Maximum shift of a host atom and defect formation energy of point defects in crystals that contain carbon

Here are 10 point defects in crystals that contain carbon. For each I give the maximum shift of a host atom and defect formation energy as I calculated them at the PET-OMat-S level with UPET.

```
crystal	crystal structure	defect	max. shift of a host atom (Å)	defect formation energy (eV)
Ti8C5	R-3m	Ti interstitial, cell of 27 atoms	0.5	6.099
HfNb2VC4	R3m	Nb vacancy (site 1 of 2), cell of 31 atoms	0.1	4.656
Hf2InC	P6_3/mmc	C vacancy, cell of 31 atoms	0.0	3.366
LaCI	–	C vacancy, sheet, cell of 23 atoms	0.6	1.270
Si3GeC2	Cmc2_1	Li interstitial, cell of 25 atoms	0.1	1.172
Nb2AlC	P6_3/mmc	Nb-on-Al antisite, cell of 32 atoms	0.1	1.042
Si3Ge5C4	Pm	Si-on-C antisite (site 3 of 4), cell of 24 atoms	0.3	0.758
Si4Ge2SnC3	R3m	Li interstitial, cell of 31 atoms	0.1	0.702
Si3GeSnC3	Cm	Si-on-Ge antisite, cell of 32 atoms	0.0	-0.199
Si3C	P-4m2	Si-on-C antisite, cell of 32 atoms	0.3	-0.812
```

I get the highest defect formation energy for the Ti interstitial in Ti8C5 (6.099 eV) and the lowest defect formation energy for the Si-on-C antisite in Si3C (-0.812 eV). I looked for a trend between maximum shift of a host atom and defect formation energy, but the values look scattered.

I treated the defects as neutral and took the pure elements as the source and sink of exchanged atoms.